Young's modulus, mean nearest-neighbour distance, Poisson's ratio and minimum optical phonon frequency across crystals that contain carbon, as calculated

The Young's modulus, mean nearest-neighbour distance, Poisson's ratio and minimum optical phonon frequency shown for these 14 crystals that contain carbon are calculated values, obtained with SevenNet-l3i5 in SevenNet.

```
crystal           Young's modulus (GPa)  mean nearest-neighbour distance (Å)  Poisson's ratio  min. optical phonon at Γ (cm⁻¹)
Sn2CO (R-3m)                      43.26                                2.436             0.43                             -285
V2SnC (P6_3/mmc)                 129.05                                2.267             0.36                               57
Ta3W3C2N (P3)                    209.42                                2.127             0.36                               85
Nb7WCN5 (Amm2)                   245.98                                2.180             0.35                               75
Al2PbC2 (P-3m1)                  107.28                                2.225             0.33                             -205
Nb5MoC3N3 (P3m1)                 284.17                                2.205             0.33                               66
Ta5AlSiC3 (R3m)                  215.43                                2.312             0.32                               47
CrMoC2 (Pmm2)                    445.63                                2.094             0.31                              134
HfTiSiC (R3m)                    194.07                                2.315             0.31                              158
TiNbAlC (P-6m2)                  179.20                                2.326             0.30                               66
ZrHfCN (P3m1)                    308.70                                2.312             0.28                              152
TiTaNbC3 (Imm2)                  447.43                                2.209             0.25                              113
TiAl4C4 (P-3m1)                  270.01                                2.016             0.23                               78
ZrVC2 (P4/mmm)                   380.29                                2.229             0.23                             -152
```

A mean Poisson's ratio of 0.27 for the 4 crystals that contain titanium stands against 0.33 for all the others. As a rule, though not without exceptions, the Poisson's ratio is lower where the Young's modulus is higher. Nb5MoC3N3 and TiNbAlC do not fit the pattern. The Young's modulus of Nb5MoC3N3, 284.17 GPa, is higher than that of TiNbAlC, 179.20 GPa, but its Poisson's ratio is higher: 0.33 versus 0.30.

Imaginary phonon frequencies appear in the table as negative numbers. Any such entry means the structure, as shown, is not stable.